### Volume per atom and density for a set of crystals of space group P3m1

Values: volume per atom and density of 8 crystals of space group P3m1, obtained from r2SCAN+rVV10+SOC calculations run in the unnamed code. No calculation is needed for the mean atomic mass: the formula gives it.

| crystal | volume per atom (Å³) | mean atomic mass (u) | density (g/cm³) |
|---|---|---|---|
| AlWN2 | 11.0 | 59.7 | 9.01 |
| Ga3InTe4 | 31.6 | 104.3 | 5.48 |
| Si2Sn3C3 | 17.1 | 56.0 | 5.45 |
| InGe2BiS5 | 22.4 | 69.9 | 5.18 |
| Ga3InSe4 | 25.7 | 80.0 | 5.18 |
| Ga3InS4 | 22.6 | 56.5 | 4.15 |
| Si6GeSn | 21.9 | 45.0 | 3.41 |
| Si3Ge | 20.6 | 39.2 | 3.16 |

The density ranges from 3.16 g/cm³ for Si3Ge to 9.01 g/cm³ for AlWN2. Crystals with a higher mean atomic mass mostly have a higher density as well. Ga3InSe4 goes against this: its mean atomic mass is higher than that of AlWN2 (80.0 u against 59.7 u), yet its density is lower (5.18 g/cm³ against 9.01 g/cm³). Although the atoms of Ga3InSe4 are heavier, its volume per atom of 25.7 Å³, against 11.0 Å³ for AlWN2, makes it the less dense of the two. Mean density: 3.92 g/cm³ for the 3 crystals that contain germanium, 5.85 g/cm³ for the rest. For Ga3InS4 4.15 g/cm³, Ga3InSe4 5.18 g/cm³, Ga3InTe4 5.48 g/cm³, where only one element changes down its group, the density climbs at each step.